For 10 niobium-doped crystals, the substitution energy, distance to the site's neighbours and change in volume per atom were calculated with VASP at the PBE+D3(BJ) level and are given in the table.

| crystal | crystal structure | defect | substitution energy (eV) | mean distance to neighbours (Å) | change in volume (%) |
|---|---|---|---|---|---|
| WMoSe2S2 | P-3m1 | Nb-doped, cell of 36 atoms | -0.90 | 2.50 | 0.051 |
| Hf3SeS5 | P3m1 | Nb-doped, cell of 36 atoms | 2.17 | 2.50 | -1.318 |
| TaW3Se4S4 | P3m1 | Nb-doped, cell of 36 atoms | -0.83 | 2.51 | 0.502 |
| W4Te3Se5 | P3m1 | Nb-doped, cell of 36 atoms | -0.97 | 2.66 | 0.232 |
| HfSnS4 | P2/m | Nb-doped, +1.5% biaxial strain in the (100) plane, cell of 24 atoms | 1.79 | 2.49 | -0.379 |
| HfSe2 | CdI2 type | Nb-doped, cell of 27 atoms | 1.97 | 2.62 | -2.151 |
| WMoSeS3 | P3m1 | Nb-doped, cell of 24 atoms | -0.36 | 2.49 | 0.483 |
| TaMoS4 | P-6m2 | Nb-doped, −1.2% biaxial strain in the (0001) plane, cell of 24 atoms | -0.42 | 2.44 | -0.228 |
| TaMoSe2S2 | P-6m2 | Nb-doped, cell of 24 atoms | -0.02 | 2.47 | -0.129 |
| MoSnS4 | P-6m2 | Nb-doped, cell of 24 atoms | -1.17 | 2.49 | 0.495 |

The highest substitution energy in the table is that of Nb-doped Hf3SeS5, 2.17 eV, and the lowest is that of Nb-doped MoSnS4, -1.17 eV. For most crystals in the table, a higher substitution energy corresponds to a smaller change in volume per atom. This does not hold for Nb-doped TaW3Se4S4 and Nb-doped W4Te3Se5: Nb-doped TaW3Se4S4 has the higher substitution energy of the two, -0.83 eV compared with -0.97 eV, while its change in volume per atom of 0.502 % is larger than the 0.232 % of Nb-doped W4Te3Se5. Nb-doped WMoSeS3 and Nb-doped WMoSe2S2 also deviate from the trend: Nb-doped WMoSeS3 has the higher substitution energy (-0.36 eV against -0.90 eV), but its change in volume per atom is larger (0.483 % against 0.051 %). For the 3 crystals that contain hafnium, the mean substitution energy is 1.98 eV. The rest have a mean of -0.67 eV.